Crystals of four elements: density and minimum optical phonon frequency

The density and minimum optical phonon frequency below were calculated for 10 crystals of four elements with SevenNet-l3i5, using SevenNet 0.13.0. Mean atomic masses are fixed by the formulas and need no calculation.

| crystal | structure | density (g/cm³) | mean atomic mass (u) | min. optical phonon at Γ (cm⁻¹) |
|---|---|---|---|---|
| SiGe2PbO8 | P2 | 6.88 | 42 | 116.8 |
| Sr2YNbO6 | P4/mmm | 4.96 | 45 | −289.4 |
| NaLiTa2O6 | Cmmm | 6.77 | 49 | −192.2 |
| CaZnCd2O4 | P3m1 | 5.08 | 49 | 42.1 |
| Ba2TiSnO6 | Fm-3m | 6.42 | 54 | 116.4 |
| Hf3CrMo2N6 | P3m1 | 11.03 | 72 | 42.4 |
| Ta3Mo3Si2C4 | P-3m1 | 10.22 | 78 | 16.6 |
| CoNiCuIr | P3m1 | 12.64 | 93 | 60.8 |
| TiTaNb3Ru5 | Pm | 10.57 | 101 | 28.8 |
| In2Pt10TeC | Pmmm | 16.43 | 166 | −242.1 |

Here mean atomic mass says little about minimum optical phonon frequency. Minimum optical phonon frequency ranges from −289.4 cm⁻¹ for Sr2YNbO6 to 116.8 cm⁻¹ for SiGe2PbO8. Negative frequencies in the table denote imaginary modes, so the structure is not stable in this form.